Mean nearest-neighbour distance and transverse speed of sound of crystals of three elements

The table below lists the mean nearest-neighbour distance and transverse speed of sound of 9 crystals of three elements, calculated with PBEsol in the unnamed code.

```
crystal   structure  mean nearest-neighbour distance (Å)  transverse speed of sound (km/s)
CsAgO        I4/mmm                                2.338                             1.288
LaAuSb2      P4/nmm                                3.010                             1.893
Lu3YO6           Pm                                2.210                             2.275
TiCu4Ru       F-43m                                2.488                             2.454
ThLuAl6       P-6m2                                2.828                             2.821
VPdPt          Pmmn                                2.653                             2.832
MnCo5Pt2     I4/mmm                                2.557                             2.949
MgCdO2         R-3m                                2.190                             3.345
Zr3AlN         Cmcm                                2.376                             3.903
```

Sorting the crystals by transverse speed of sound did not bring the mean nearest-neighbour distance into any clear order. The mean nearest-neighbour distance ranged from 2.190 Å for MgCdO2 to 3.010 Å for LaAuSb2.